The table holds calculated lattice parameter a, formation energy and density for 10 crystals of space group I-42m that contain tellurium. All runs used SevenNet-l3i5 in SevenNet.

| crystal | a (Å) | formation energy (eV/atom) | density (g/cm³) |
|---|---|---|---|
| Th4AsP3Te4 | 6.03 | -1.19 | 8.33 |
| Th4As3PTe4 | 6.07 | -1.18 | 8.59 |
| Zn4TeSe2S | 5.80 | -0.66 | 4.99 |
| MgZn3Te4 | 6.27 | -0.58 | 4.92 |
| MgZn2HgTe4 | 6.36 | -0.49 | 5.53 |
| NaMn2InTe4 | 6.68 | -0.37 | 4.48 |
| ZnCdHg2Te4 | 6.54 | -0.32 | 6.50 |
| MgAg2GeTe4 | 6.40 | -0.28 | 5.18 |
| KAg2SbTe4 | 7.60 | -0.27 | 5.00 |
| Hg4TeS3 | 6.17 | -0.12 | 7.28 |

KAg2SbTe4 has the largest lattice parameter a here (7.60 Å), while Zn4TeSe2S has the smallest (5.80 Å). The formation energy and the lattice parameter a tend to rise together in this table. I note an exception in Hg4TeS3 and NaMn2InTe4. The formation energy is -0.12 eV/atom for Hg4TeS3 and -0.37 eV/atom for NaMn2InTe4, and the lattice parameter a is 6.17 Å and 6.68 Å, so the lattice parameter a of Hg4TeS3 is smaller.

Whether each crystal here can actually be made is beyond what these calculations show. Some exist only on paper.